## Crystals of space group P3m1 that contain carbon: Debye temperature, lattice parameter a and shear modulus

Using UPET, the Debye temperature, lattice parameter a and shear modulus were calculated at the PET-OMAD-S level for 16 crystals of space group P3m1 that contain carbon, and the values are summarised in the following table.

\begin{tabular}{lrrr}
\hline
crystal & elastic Debye temperature (K) & a (Å) & shear modulus (GPa) \\
\hline
GeSn4C & 191.60 & 4.0808 & 17 \\
Zr2Si4Ge3C3 & 324.93 & 3.6842 & 27 \\
ZrSiGeC & 368.47 & 3.8065 & 39 \\
AlWPC & 341.18 & 3.5598 & 44 \\
NbGaC2 & 401.10 & 3.3952 & 47 \\
Si2Ge3C & 429.72 & 3.6879 & 51 \\
WGeC2 & 389.56 & 3.1736 & 68 \\
HfV2SiC4 & 498.97 & 3.3490 & 73 \\
TaNb2MoC2 & 400.39 & 3.0879 & 82 \\
TiNbAl2W2C2 & 488.06 & 3.0162 & 112 \\
VSi3C4 & 880.79 & 3.0898 & 123 \\
ZrNbCN & 638.46 & 3.1159 & 144 \\
Hf5TaCN5 & 480.76 & 3.1880 & 150 \\
ZrTaWC3 & 541.29 & 3.1776 & 163 \\
Hf2TiCN2 & 574.01 & 3.1551 & 168 \\
HfWCN & 510.29 & 2.9673 & 173 \\
\hline
\end{tabular}

The lattice parameter a broadly decreases as the shear modulus increases across the table. This tendency is not without exceptions. ZrTaWC3 has a higher shear modulus than TaNb2MoC2 (163 GPa against 82 GPa), yet its lattice parameter a is larger (3.1776 Å against 3.0879 Å).